Calculated mean nearest-neighbour distance and surface energy for films with (110) faces that contain nickel

Calculated mean nearest-neighbour distance and surface energy for 13 films with (110) faces that contain nickel. Method MEAM, program LAMMPS.

```
crystal        crystal structure    film  mean nearest-neighbour distance (Å)  surface energy (J/m²)
NiPd(110)                 P4/mmm  11.3 Å                                 2.60                  1.716
Mn2FeNi(110)              P4/mmm   8.0 Å                                 2.50                  1.423
Fe3Co2Ni(110)             P4/mmm   8.1 Å                                 2.43                  2.185
Al5CoNi4(110)             P4/mmm   6.0 Å                                 2.45                  1.523
FeNi(110)                 P4/mmm   5.2 Å                                 2.47                  2.094
NiCu3(110)                  Pmmm   4.2 Å                                 2.45                  1.231
Fe3Ni(110)                 Fm-3m   4.0 Å                                 2.42                  2.198
MnFeNi2(110)                Pmmm   4.2 Å                                 2.42                  1.862
Al2CoNi(110)              P4/mmm   8.2 Å                                 2.42                  1.495
Ni4W(110)                   I4/m  12.0 Å                                 2.49                  1.879
AlNi(110)              CsCl type  10.1 Å                                 2.49                  1.650
Mn2CoNi(110)              P4/mmm   4.0 Å                                 2.42                  1.285
MnNi2(110)                I4/mmm   3.7 Å                                 2.44                  1.829
```

Range of surface energy: from 1.231 J/m² for NiCu3(110) to 2.198 J/m² for Fe3Ni(110). In this set, surface energy does not follow mean nearest-neighbour distance in any clear way. Averaged over the 5 crystals that contain iron, the surface energy is 1.952 J/m². Over the rest it is 1.576 J/m².